## Crystals of space group R3: band gap, elastic constant C44 and bulk modulus

Using PBEsol as implemented in the unnamed plane-wave code, we obtain the band gap, elastic constant C44 and bulk modulus of 10 crystals of space group R3, shown in the table.

| crystal | band gap (eV) | C44 (GPa) | bulk modulus (GPa) |
|---|---|---|---|
| ScAl3O6 | 5.17 | 116.64 | 218.36 |
| ScAlGa2O6 | 3.96 | 87.18 | 208.16 |
| Li7NbO6 | 3.82 | 75.87 | 97.79 |
| Ir4SiGe3 | 0.00 | 70.94 | 239.30 |
| Y2GaInO6 | 3.34 | 61.95 | 162.59 |
| AlInO3 | 2.40 | 61.77 | 163.09 |
| TiIn3O6 | 0.00 | 52.36 | 152.44 |
| GaInO3 | 1.62 | 49.58 | 152.06 |
| ScFeBi2O6 | 0.87 | 39.86 | 110.26 |
| Hg6Se5S | 0.00 | 11.94 | 51.73 |

In most cases, the crystal with the higher bulk modulus also has the higher elastic constant C44. AlInO3 departs from this trend: its bulk modulus is higher than that of Li7NbO6 (163.09 GPa against 97.79 GPa), yet its elastic constant C44 is lower (61.77 GPa against 75.87 GPa). The mean bulk modulus is 196.54 GPa among the 3 crystals that contain aluminium and 138.02 GPa among the others. The bulk modulus ranges from 51.73 GPa for Hg6Se5S to 239.30 GPa for Ir4SiGe3.

The band gaps obtained with PBEsol usually fall short of measured values.